Calculated minimum direct gaps for crystals of the NiAs type

Let's look at 8 crystals of the NiAs type. We use VASP with HSE06 to calculate their minimum direct gaps, and the table sums them up. The geometry comes from another method: we relax each crystal structure with r2SCAN before computing anything else. Unlike the other columns, the mean atomic mass follows from the formula rather than from the calculations.

| crystal | mean atomic mass (u) | minimum direct gap (eV) |
|---|---|---|
| PbTe | 167 | 0.52 |
| ZnS | 49 | 2.93 |
| GaN | 42 | 3.04 |
| BeSe | 44 | 3.30 |
| MgSe | 52 | 3.41 |
| MgS | 28 | 4.70 |
| MgO | 20 | 6.25 |
| AlN | 20 | 6.71 |

When the mean atomic mass goes up, the minimum direct gap mostly goes down. One exception shows up with MgSe and GaN: MgSe has the higher mean atomic mass (52 u against 42 u), and still its minimum direct gap is larger, 3.41 eV against 3.04 eV. In the series MgO 6.25 eV, MgS 4.70 eV, MgSe 3.41 eV, one element moves down its group, and the minimum direct gap drops at every step. The minimum direct gap runs from 0.52 eV for PbTe up to 6.71 eV for AlN.